### Table: density of states near the Fermi level and Fermi velocity of crystals of space group R-3m

For 6 crystals of space group R-3m, the density of states near the Fermi level and Fermi velocity were calculated with MS2 using GPAW 26.7.0. The results are tabulated below. Structures used here came from an earlier relaxation with PBE. Unlike the other columns, the mean atomic mass followed directly from the formula.

| crystal | mean atomic mass (u) | DOS within 0.2 eV of the Fermi level (states/eV per atom) | mean Fermi velocity (×10⁵ m/s) |
|---|---|---|---|
| CoCu | 61 | 0.5 | 5.84 |
| CuPt | 129 | 0.5 | 7.09 |
| Hg2SeS | 128 | 0.4 | 4.84 |
| MgAl | 26 | 0.4 | 11.46 |
| TiVC2 | 31 | 0.4 | 4.25 |
| TaNbC2 | 74 | 0.3 | 7.58 |

The Fermi velocity ranged from 4.25 ×10⁵ m/s for TiVC2 up to 11.46 ×10⁵ m/s for MgAl. The density of states near the Fermi level and the Fermi velocity did not follow each other in any clear way here.